**Calculated band gap, electron affinity and ionisation energy of films with (110) faces**

I used VASP 6.6.1 with HSE06 to calculate the band gap, electron affinity and ionisation energy of 11 films with (110) faces. The table collects the results. All calculations start from structures that I relaxed earlier with LDA.

\begin{tabular}{lrrrrr}
\hline
crystal & crystal structure & film & band gap (eV) & electron affinity (eV) & ionisation energy (eV) \\
\hline
CdO(110) & zinc blende & 7.1 Å & 1.74 & 4.8 & 6.573 \\
AlP(110) & zinc blende & 7.7 Å & 2.09 & 4.2 & 6.269 \\
AlSb(110) & zinc blende & 19.5 Å & 1.24 & 4.0 & 5.265 \\
GaSb(110) & zinc blende & 10.7 Å & 1.03 & 3.8 & 4.858 \\
InSb(110) & zinc blende & 11.4 Å & 1.16 & 3.7 & 4.886 \\
CdTe(110) & zinc blende & 11.4 Å & 2.19 & 3.5 & 5.689 \\
ScInN2(110) & P4/mmm & 6.8 Å & 0.76 & 3.3 & 4.068 \\
ZnSe(110) & zinc blende & 9.8 Å & 3.06 & 3.2 & 6.235 \\
BeSe(110) & zinc blende & 7.2 Å & 3.45 & 3.1 & 6.589 \\
LuYN2(110) & P4/mmm & 9.5 Å & 1.14 & 2.6 & 3.715 \\
ScAlN2(110) & P4/mmm & 6.4 Å & 2.38 & 1.8 & 4.162 \\
\hline
\end{tabular}

- In this table the highest ionisation energy belongs to BeSe(110), with 6.589 eV, and the lowest ionisation energy to LuYN2(110), with 3.715 eV.
- I find that a larger band gap usually goes with a higher ionisation energy here.
- I note ScAlN2(110) and CdO(110) as one departure from the rule. The band gap of ScAlN2(110) (2.38 eV) is larger than that of CdO(110) (1.74 eV), and still its ionisation energy, 4.162 eV, is lower than 6.573 eV.
- A similar band gap does not mean a similar ionisation energy here: InSb(110) (1.16 eV) and LuYN2(110) (1.14 eV) have an ionisation energy of 4.886 eV and 3.715 eV.
- A mean ionisation energy of 3.982 eV is found for the 3 crystals that contain nitrogen, against 5.796 eV for the remaining ones.